Here are 6 crystals that contain silver. The columns show band gaps. These are calculated values. The method is HSE06+D3(BJ), and the program is the unnamed code. The geometries were not relaxed in this step. They had been relaxed with PBEsol before. The mean atomic mass is not a calculated result. It follows from the formula.

| crystal | band gap (eV) | mean atomic mass (u) |
|---|---|---|
| Ag2O (Pn-3m) | 1.202 | 77.25 |
| CuAgBr2 (R-3m) | 1.803 | 82.81 |
| AgAu3O2 (R-3m) | 1.812 | 121.80 |
| Cu3AgO2 (R-3m) | 1.886 | 55.08 |
| Li3Ag2F5 (Immm) | 2.606 | 33.16 |
| Na3AgO2 (R-3m) | 2.606 | 34.81 |

A higher mean atomic mass mostly goes with a smaller band gap. The link is not strict. An exception is AgAu3O2 compared with Ag2O. Its mean atomic mass is higher: 121.80 u versus 77.25 u. Its band gap is larger: 1.812 eV versus 1.202 eV.